# Crystals of space group R3m that contain nitrogen: band gap, maximum zone-centre phonon frequency without LO shift and formation energy

For 11 crystals of space group R3m that contain nitrogen I have computed the band gap, maximum zone-centre phonon frequency without LO shift and formation energy with PBE, using VASP. The results are collected in the table below.

| crystal | band gap (eV) | max. phonon at Γ, no LO shift (cm⁻¹) | formation energy (eV/atom) |
|---|---|---|---|
| SrCaNCl | 2.1 | 397.75 | -1.4930 |
| ZnSnN2 | 0.0 | 601.95 | 0.1481 |
| Y2ScAlN4 | 0.3 | 624.49 | -1.4916 |
| LaCuNCl | 2.0 | 637.31 | -1.1237 |
| MgSnN2 | 0.0 | 642.91 | -0.2330 |
| ScAlN2 | 3.0 | 673.49 | -1.3894 |
| GeSnN2 | 0.8 | 755.88 | 0.1677 |
| InBPN | 0.0 | 932.73 | -0.1475 |
| CdSiN2 | 0.0 | 1040.66 | -0.0671 |
| Cu2HN | 0.0 | 2853.07 | 0.5640 |
| Ag2HN | 0.0 | 3121.78 | 0.6567 |

The highest maximum zone-centre phonon frequency without LO shift in the table belongs to Ag2HN and the lowest to SrCaNCl. There is a tendency, though not a strict one, for the formation energy to increase with the maximum zone-centre phonon frequency without LO shift. A counterexample: ScAlN2 (maximum zone-centre phonon frequency without LO shift 673.49 cm⁻¹, formation energy -1.3894 eV/atom) and ZnSnN2 (maximum zone-centre phonon frequency without LO shift 601.95 cm⁻¹, formation energy 0.1481 eV/atom). The maximum zone-centre phonon frequency without LO shift of ScAlN2 is higher, yet its formation energy is lower. With a maximum zone-centre phonon frequency without LO shift of 637.31 cm⁻¹, LaCuNCl is very close to MgSnN2 at 642.91 cm⁻¹. The formation energy, on the other hand, is -1.1237 eV/atom for LaCuNCl and -0.2330 eV/atom for MgSnN2.